Carbon vacancies: outward shift of the neighbours, defect formation energy and maximum shift of a host atom

Here we compare outward shift of the neighbours, defect formation energy and maximum shift of a host atom for 11 carbon vacancies. The values come from calculations with PBE, run in VASP.

| crystal | crystal structure | defect | mean outward shift of neighbours (Å) | defect formation energy (eV) | max. shift of a host atom (Å) |
|---|---|---|---|---|---|
| NbCrC2 | R-3m | C vacancy, cell of 27 atoms | 0.15 | -0.6 | 0.2 |
| ZrTa2C3 | Immm | C vacancy (site 2 of 2), cell of 29 atoms | 0.08 | 0.5 | 0.1 |
| TiTa2C3 | P-3m1 | C vacancy (next to 6 Ta), cell of 23 atoms | 0.03 | 0.6 | 0.0 |
| Ti4CN3 | P4/mmm | C vacancy, cell of 31 atoms | 0.08 | 0.9 | 0.1 |
| ZrSiC2 | P3m1 | C vacancy (next to 1 Si and 3 Zr), cell of 31 atoms | -0.09 | 1.1 | 0.1 |
| ZrHf3CN3 | I4mm | C vacancy, cell of 31 atoms | 0.05 | 2.0 | 0.1 |
| TaSiC2 | P3m1 | C vacancy (site 4 of 6), cell of 35 atoms | 0.27 | 2.5 | 0.5 |
| TaVC | P3m1 | C vacancy, cell of 26 atoms | 0.07 | 2.7 | 0.1 |
| Si3C | P3m1 | C vacancy (site 1 of 2), cell of 31 atoms | 0.28 | 3.1 | 0.7 |
| GeSiC2 | R3m | C vacancy (next to 3 Ge and 1 Si), cell of 27 atoms | -0.06 | 3.2 | 0.1 |
| SiC | R3m | C vacancy (site 4 of 5), cell of 39 atoms | 0.01 | 4.0 | 0.1 |

Knowing the outward shift of the neighbours of a crystal here does not help predict its defect formation energy. Defect formation energy spans from -0.6 eV for the C vacancy in NbCrC2 to 4.0 eV for the C vacancy in SiC. So the C vacancy in SiC has the highest defect formation energy and the C vacancy in NbCrC2 the lowest defect formation energy. Of the crystals listed, 5 contain silicon. On average their defect formation energy is 2.8 eV, against 1.0 eV for the rest.